Table of formation energy, density and volume per atom for crystals of space group C2 that contain germanium

The table lists the formation energy, density and volume per atom of 14 crystals of space group C2 that contain germanium, which we calculate with PET-OMat-S in UPET 0.3.1. We take the mean atomic mass from the formula, not from the calculations.

| crystal | mean atomic mass (u) | formation energy (eV/atom) | density (g/cm³) | volume per atom (Å³) |
|---|---|---|---|---|
| TiWSi2Ge2 | 72.19 | −0.282 | 8.1 | 14.76 |
| TiNiSi2Ge2 | 51.33 | −0.124 | 5.8 | 14.67 |
| Zr4Si7Ge | 52.84 | −0.551 | 5.2 | 16.95 |
| Mg2Hg2Ge3PbAs8 | 92.14 | −0.073 | 5.6 | 27.22 |
| Ba4Si5Ge3 | 75.64 | −0.376 | 4.7 | 26.99 |
| Zr2HfTiSi4Ge4 | 67.64 | −0.484 | 6.6 | 16.90 |
| V2Si3Ge | 43.13 | −0.376 | 5.4 | 13.31 |
| NbNiSi2Ge2 | 58.84 | −0.031 | 6.5 | 14.95 |
| Si3Ge5Pb2 | 86.18 | 0.159 | 5.6 | 25.72 |
| HfNiSi2Ge2 | 73.10 | −0.077 | 7.7 | 15.72 |
| TiNbSi2Ge2 | 57.03 | −0.447 | 6.1 | 15.41 |
| ZrHf3Si6Ge2 | 78.37 | −0.476 | 7.7 | 16.80 |
| Ti2Si3Ge | 42.10 | −0.501 | 4.8 | 14.65 |
| ZrNiSi2Ge2 | 58.56 | −0.133 | 6.1 | 15.95 |

- As a tendency, the table pairs a higher mean atomic mass with a larger volume per atom.
- TiWSi2Ge2 and Zr4Si7Ge go against this tendency. The mean atomic mass of TiWSi2Ge2 is higher (72.19 u against 52.84 u), yet its volume per atom is smaller (14.76 Å³ against 16.95 Å³).
- The volume per atom ranges from 13.31 Å³ for V2Si3Ge to 27.22 Å³ for Mg2Hg2Ge3PbAs8.